**Calculated minimum direct gap, ionisation energy and electron affinity for films that contain tellurium**

This table covers 10 films that contain tellurium. It shows minimum direct gap, ionisation energy and electron affinity. Each value is an LDA result from CP2K 2026.2. Structure relaxation was done separately, with r2SCAN.

```
crystal           crystal structure   film  minimum direct gap (eV)  ionisation energy (eV)  electron affinity (eV)
MgTe(10-10)                wurtzite  7.9 Å                      2.4                    6.16                    3.77
MgCdTe2(11-20)                 P3m1  9.2 Å                      2.0                    5.83                    3.83
MgZn2Te3(11-20)                P3m1  6.5 Å                      2.0                    5.54                    3.74
ZnCdHgTe3(11-20)               P3m1  4.5 Å                      1.9                    5.49                    3.56
KNaTe(001)                     Pnma  9.2 Å                      1.7                    3.71                    1.96
Cd5Te4S(11-20)                  R3m  6.8 Å                      1.5                    5.54                    4.08
Zn5TeS4(100)                  I-4m2  7.8 Å                      1.4                    5.18                    3.80
CdPb4Te4S(11-20)                R3m  8.8 Å                      1.1                    5.00                    4.10
ZnHg4Te5(11-20)                 R3m  6.8 Å                      1.0                    5.15                    4.14
GaTlTe2(100)                 I4/mcm  4.2 Å                      0.8                    5.35                    4.58
```

Minimum direct gap spans from 0.8 eV for GaTlTe2(100) to 2.4 eV for MgTe(10-10). So MgTe(10-10) has the largest minimum direct gap and GaTlTe2(100) the smallest minimum direct gap. Look at minimum direct gap and electron affinity side by side. A larger minimum direct gap usually comes with a smaller electron affinity. Not every crystal fits. MgTe(10-10) has a larger minimum direct gap than KNaTe(001) (2.4 eV against 1.7 eV), but a larger electron affinity (3.77 eV against 1.96 eV). Of the crystals listed, 3 contain magnesium. On average their minimum direct gap is 2.1 eV, against 1.3 eV for the rest.